The table lists change in volume per atom, distance to the site's neighbours and maximum gap near the Fermi level for 12 indium-doped crystals, calculated at the PBEsol level with the unnamed plane-wave code.

```
crystal     crystal structure                                                                defect  change in volume (%)  mean distance to neighbours (Å)  max. gap near the Fermi level (eV)
MgZnSi2O6                  R3                                            In-doped, cell of 40 atoms                 3.947                            2.091                                 3.9
SnSiO4                   Cmmm                                            In-doped, cell of 48 atoms                 0.712                            2.100                                 2.1
ZnSiN2                  I-42d                                            In-doped, cell of 32 atoms                 2.708                            2.149                                 2.8
MgWO4                    P2/c                                            In-doped, cell of 24 atoms                 2.940                            2.171                                 3.2
MgGeO3                    R-3                                            In-doped, cell of 40 atoms                 3.348                            2.201                                 3.2
CaHgSO                 P6_3mc  In-doped, +1.6% biaxial strain in the (0001) plane, cell of 32 atoms                 0.143                            2.215                                 0.3
TiSiC2                    R3m                                            In-doped, cell of 28 atoms                 3.170                            2.219                                 1.3
ScTaPb2O6                Amm2                                            In-doped, cell of 40 atoms                -0.092                            2.248                                 1.1
Bi2SeO2                I4/mmm                                            In-doped, cell of 25 atoms                -1.154                            2.251                                 0.7
ZnH4SeN2                 P2_1                                            In-doped, cell of 32 atoms                 5.848                            2.355                                 1.5
GaAs              zinc blende                                            In-doped, cell of 54 atoms                 0.855                            2.581                                 0.4
BeCdGe2As4                I-4                                            In-doped, cell of 40 atoms                 0.942                            2.605                                 0.3
```

As a rule, though not strictly, the distance to the site's neighbours falls as the maximum gap near the Fermi level rises in this table. In-doped ZnH4SeN2 and In-doped CaHgSO go against this tendency: In-doped ZnH4SeN2 has the larger maximum gap near the Fermi level (1.5 eV against 0.3 eV), yet its distance to the site's neighbours is larger (2.355 Å against 2.215 Å). The mean maximum gap near the Fermi level is 3.4 eV for the 3 crystals that contain magnesium and 1.2 eV for all others.